Densities in a set of crystals that contain nickel

For 13 crystals that contain nickel we calculated the densities with PET-OMat-S, using UPET 0.3.1, and the results are collected in the following table. The column with the mean atomic mass needs no calculation, since the formula fixes it.

| crystal | structure | mean atomic mass (u) | density (g/cm³) |
|---|---|---|---|
| NiMoO4 | Cmcm | 36.44 | 4.58 |
| Na2Ni3P2Cl2 | C2/c | 39.43 | 3.57 |
| Li2NiW2O8 | P-1 | 43.71 | 6.69 |
| CoNi2Cu3P3 | Amm2 | 51.10 | 7.20 |
| AlNi2Cu | P3m1 | 51.98 | 7.44 |
| NiPdSi2 | P2_1/m | 55.32 | 6.73 |
| Mn2CoNi | Pmmm | 56.88 | 8.89 |
| Zn2Fe3Ni5 | P4/mmm | 59.18 | 8.50 |
| Co5NiRu | Cm | 64.92 | 9.53 |
| NbNiMo2 | Heusler | 85.87 | 9.38 |
| Ni3Sn2Sb2 | C2/m | 93.86 | 8.44 |
| AlNiAgPt | F-43m | 97.16 | 11.10 |
| Fe3Ni4Pd2Pt3 | Pmm2 | 100.03 | 12.64 |

The highest density belongs to Fe3Ni4Pd2Pt3 (12.64 g/cm³). The lowest density belongs to Na2Ni3P2Cl2 (3.57 g/cm³). The density and the mean atomic mass mostly rise together here. Mn2CoNi and Ni3Sn2Sb2 go against this. Although Mn2CoNi has the higher density of the two, 8.89 g/cm³ against 8.44 g/cm³, its mean atomic mass is lower, 56.88 u against 93.86 u. It may seem odd that Ni3Sn2Sb2 is less dense than Mn2CoNi while its atoms are heavier. The explanation is the volume per atom, which is 18.471 Å³ for Ni3Sn2Sb2 and 10.621 Å³ for Mn2CoNi. Because density is the mean atomic mass divided by this volume, the larger room per atom decides the comparison.